### Calculated maximum atomic spin moment and degree of spin polarisation near the Fermi level for a set of elemental crystals

The table lists 6 elemental crystals. For each, the maximum atomic spin moment and degree of spin polarisation near the Fermi level come from WC calculations run in Elk 10.4.9. The crystal structures had been relaxed with PBE before these calculations.

| crystal | structure | max. spin moment of an atom (μB) | degree of spin polarisation (%) |
|---|---|---|---|
| Ir | bcc | 0.48 | 14.6 |
| Ni | bcc | 0.59 | 66.8 |
| Ni | fcc | 0.68 | 78.8 |
| Mn | bcc | 0.82 | 51.8 |
| Co | fcc | 1.71 | 73.6 |
| Fe | bcc | 2.18 | 46.1 |

Sorting by maximum atomic spin moment does not sort the degree of spin polarisation near the Fermi level in any recognizable way. Of the crystals in the table, Ni (fcc) has the highest degree of spin polarisation near the Fermi level, 78.8 %, and Ir the lowest degree of spin polarisation near the Fermi level, 14.6 %.